The table below lists the mean nearest-neighbour distance and surface energy of 7 films that contain titanium, all calculated with r2SCAN+SOC in the unnamed plane-wave code.

| crystal | crystal structure | film | mean nearest-neighbour distance (Å) | surface energy (J/m²) |
|---|---|---|---|---|
| TiRu2Si(110) | Heusler | 14.7 Å | 2.5452 | 2.7 |
| Sr2TiO4(100) | I4/mmm | 5.8 Å | 2.0922 | 1.2 |
| Ti3Sn(10-11) | P6_3/mmc | 3.4 Å | 2.6448 | 1.9 |
| Hf2TiCN2(001) | I4/mmm | 13.7 Å | 2.1822 | 1.2 |
| TiMo(010) | Cmmm | 4.7 Å | 2.6315 | 2.4 |
| HfTi4N4(001) | I4/m | 6.3 Å | 2.0566 | 1.6 |
| TiMo8(110) | I4/mmm | 13.3 Å | 2.6755 | 3.0 |

The mean nearest-neighbour distance ranges from 2.0566 Å for HfTi4N4(001) up to 2.6755 Å for TiMo8(110). Broadly speaking, where the surface energy is higher, the mean nearest-neighbour distance is larger as well. Compared with Ti3Sn(10-11), TiRu2Si(110) has the higher surface energy (2.7 J/m² against 1.9 J/m²), yet its mean nearest-neighbour distance of 2.5452 Å is smaller than the 2.6448 Å of Ti3Sn(10-11).